### A table of crystals that contain silicon with their band gap, shear modulus and Poisson's ratio

For 7 crystals that contain silicon, the band gap, shear modulus and Poisson's ratio were calculated with PBE, using VASP, and are collected in the table that follows.

| crystal | structure | band gap (eV) | shear modulus (GPa) | Poisson's ratio |
|---|---|---|---|---|
| HfSiC2 | P6_3mc | 1.1 | 36.2 | 0.40 |
| MoSiC2 | P-4m2 | 0.0 | 67.1 | 0.35 |
| YbScSi2 | Amm2 | 0.0 | 50.8 | 0.22 |
| Si2P2O | Cmc2_1 | 1.5 | 36.5 | 0.14 |
| SiO2 | Pna2_1 | 5.6 | 32.4 | −0.05 |
| SiGe5N8 | F-43m | 1.9 | 171.9 | 0.20 |
| Pd2SiGe | P4/mmm | 0.0 | 22.0 | 0.42 |

In most cases, the crystals whose Poisson's ratio is higher are those whose band gap is smaller. Consider, as a counterexample, HfSiC2 and YbScSi2. The Poisson's ratio is 0.40 for HfSiC2 and 0.22 for YbScSi2, whereas the band gap is 1.1 eV and 0.0 eV, so the band gap of HfSiC2 is larger despite its higher Poisson's ratio.